# Band gaps of crystals that contain yttrium

The table below lists the band gaps of 12 crystals that contain yttrium, calculated with PBEsol in FLEUR MaX-R8.1. The structures used here had been relaxed beforehand with r2SCAN. The mean atomic mass needed no calculation beyond the formula.

| crystal | mean atomic mass (u) | band gap (eV) |
|---|---|---|
| LuYTl6 (P4/mmm) | 186 | 0.0 |
| YIn3 (Cu3Au type) | 108 | 0.0 |
| LaYTe2O2 (Aea2) | 86 | 0.0 |
| YAs (rock salt) | 82 | 0.0 |
| CaY4CdSe8 (F-43m) | 81 | 1.2 |
| YIn3N4 (Pm-3m) | 61 | 0.0 |
| YSc2In2N5 (R-3m) | 48 | 0.6 |
| Y2AlInN4 (P3m1) | 47 | 1.1 |
| YAlInN3 (Imm2) | 45 | 1.3 |
| YSc2InN4 (P4/mmm) | 44 | 0.2 |
| YGa5N6 (P-3m1) | 43 | 0.5 |
| YNbO4 (P-4m2) | 41 | 1.7 |

Crystals with a higher mean atomic mass mostly had a smaller band gap, though not in every case. An exception to this was found in CaY4CdSe8 compared with YSc2InN4: 81 u against 44 u for the mean atomic mass, which is higher for CaY4CdSe8, but 1.2 eV against 0.2 eV for the band gap, which is larger for CaY4CdSe8. We saw the same kind of deviation for Y2AlInN4 and YGa5N6. Here Y2AlInN4 showed the higher mean atomic mass (47 u, compared with 43 u for YGa5N6), but the band gap computed for Y2AlInN4, 1.1 eV, was larger than the 0.5 eV computed for YGa5N6.